The formation energy and mean nearest-neighbour distance of crystals that contain molybdenum

In this table you will find 7 crystals that contain molybdenum. I computed their formation energy and mean nearest-neighbour distance with MS0, running VASP.

| crystal | structure | formation energy (eV/atom) | mean nearest-neighbour distance (Å) |
|---|---|---|---|
| Mo3AsP2 | R32 | -0.4246 | 2.47 |
| VMo3 | Fm-3m | -0.1206 | 2.69 |
| WMoSiC | Pmm2 | 0.2260 | 2.28 |
| TaMo3 | Fm-3m | -0.1220 | 2.75 |
| Mo3As2P | R32 | -0.3321 | 2.49 |
| WMoO6 | P4/n | -2.0811 | 1.81 |
| WMoSe6 | P4/n | -0.0774 | 2.34 |

If there is a connection between formation energy and mean nearest-neighbour distance in these crystals, the table does not show it clearly. If we sort the table by mean nearest-neighbour distance, WMoO6 comes at one end with 1.81 Å and TaMo3 at the other with 2.75 Å.